The table below lists the maximum zone-centre phonon frequency without LO shift and mean nearest-neighbour distance of 12 crystals that contain selenium, calculated at the MACE-MPA-0 level with MACE.

```
crystal      structure  max. phonon at Γ, no LO shift (cm⁻¹)  mean nearest-neighbour distance (Å)
AlInCu2Se4       P-3m1                                327.87                                2.369
Ta3NbSe10         P4mm                                277.21                                2.464
Cr4InAuSe8       F-43m                                256.36                                2.557
MgCd2HgSe4        Pmm2                                253.71                                2.649
Cd5PbSe4S2          Cm                                242.17                                2.657
Pb7Se5S2          R-3m                                240.43                                3.072
FeSe2             Pnnm                                239.11                                2.354
GaGe2Sb3Se8       C222                                172.89                                2.766
BiSbSe3           Immm                                159.50                                2.875
Zn2TeSe           R-3m                                151.82                                2.747
Zn2Pb2Te3Se       Pmmm                                145.22                                2.997
SnPb3Te2Se2       C2/m                                120.24                                3.131
```

Of all entries, SnPb3Te2Se2 shows the largest mean nearest-neighbour distance, 3.131 Å, and FeSe2 the smallest, 2.354 Å. A lower maximum zone-centre phonon frequency without LO shift is mostly found in crystals whose mean nearest-neighbour distance is larger. For Pb7Se5S2 and Zn2TeSe the tendency does not hold. With 3.072 Å, the mean nearest-neighbour distance of Pb7Se5S2 is larger than the 2.747 Å of Zn2TeSe, yet its maximum zone-centre phonon frequency without LO shift, 240.43 cm⁻¹, is higher than 151.82 cm⁻¹. With mean nearest-neighbour distances of 2.369 Å and 2.354 Å, AlInCu2Se4 and FeSe2 are nearly alike in this respect, whereas their maximum zone-centre phonon frequencies without LO shift, 327.87 cm⁻¹ and 239.11 cm⁻¹, are clearly not.